**Distance to the site's neighbours and substitution energy of point defects in crystals that contain sulfur**

Below are distance to the site's neighbours and substitution energy of 10 point defects in crystals that contain sulfur. All values were calculated with r2SCAN+D3(BJ)-ATM using the unnamed code.

```
crystal,crystal structure,defect,mean distance to neighbours (Å),substitution energy (eV)
InSbS,C2/m,"O-doped, cell of 36 atoms",2.13,-0.9
In5AgSe4S4,P-42m,"Zn-doped, cell of 28 atoms",2.41,0.5
CuAsS,Pnma,"Br-doped, cell of 24 atoms",2.62,0.9
CdCu2GeS4,Pmn2_1,"As-doped, cell of 32 atoms",2.40,1.7
WSeS,P3m1,"P-doped, cell of 48 atoms",2.42,1.7
W2SeS3,P3m1,"As-doped, cell of 24 atoms",2.53,2.1
Cd3SeS2,Cm,"As-doped, cell of 36 atoms",2.58,2.4
GaS,P6_3/mmc,"Si-doped, cell of 32 atoms",2.29,3.8
HfS2,CdI2 type,"Zn-doped, cell of 27 atoms",2.54,6.3
ZnS,R3m,"C-doped, cell of 40 atoms",2.06,6.4
```

Substitution energy and distance to the site's neighbours look unrelated across these entries. The distance to the site's neighbours is largest for Br-doped CuAsS at 2.62 Å and smallest for C-doped ZnS at 2.06 Å.

The defects are neutral. Their energies are for atoms exchanged with the pure elements.